**The density of states near the Fermi level and substitution energy of indium-doped crystals**

We calculated the density of states near the Fermi level and substitution energy for 10 indium-doped crystals with rev-vdW-DF2 in Quantum ESPRESSO. The results are given in the table.

```
crystal     crystal structure                      defect  DOS within 0.4 eV of the Fermi level (states/eV per atom)  substitution energy (eV)
Pt3Se5S                  P3m1  In-doped, cell of 36 atoms                                                        0.2                     −0.27
ZnSiAsP                   R3m  In-doped, cell of 28 atoms                                                        0.3                      0.50
MoSnSe4                 P-6m2  In-doped, cell of 24 atoms                                                        0.3                     −0.24
TaMoTe2Se2               P3m1  In-doped, cell of 24 atoms                                                        0.7                      2.93
PtSe2               CdI2 type  In-doped, cell of 27 atoms                                                        0.3                      0.37
TiMoTe4                 P-6m2  In-doped, cell of 24 atoms                                                        0.7                      2.47
Pt3Te2Se4                P3m1  In-doped, cell of 36 atoms                                                        0.3                     −0.32
TaWTe3Se                 P3m1  In-doped, cell of 24 atoms                                                        0.7                      2.12
PtSnSe4                  P2/m  In-doped, cell of 24 atoms                                                        0.3                      0.08
TaPtSe4                 P-3m1  In-doped, cell of 24 atoms                                                        0.5                      0.55
```

Crystals with a higher density of states near the Fermi level mostly had a higher substitution energy as well, though the tendency was not strict. This did not hold for In-doped Pt3Te2Se4 and In-doped Pt3Se5S. Although the density of states near the Fermi level was higher for In-doped Pt3Te2Se4 (0.3 states/eV per atom) than for In-doped Pt3Se5S (0.2 states/eV per atom), the substitution energy of In-doped Pt3Te2Se4 (−0.32 eV) was lower than that of In-doped Pt3Se5S (−0.27 eV). For the 4 entries that contain tellurium, the mean substitution energy came to 1.80 eV, whereas the other entries gave 0.17 eV. The highest substitution energy in the table belonged to In-doped TaMoTe2Se2, at 2.93 eV, while In-doped Pt3Te2Se4 had the lowest substitution energy, at −0.32 eV.

We treated the defects as neutral and referred their energies to the pure elements as the source and sink of atoms.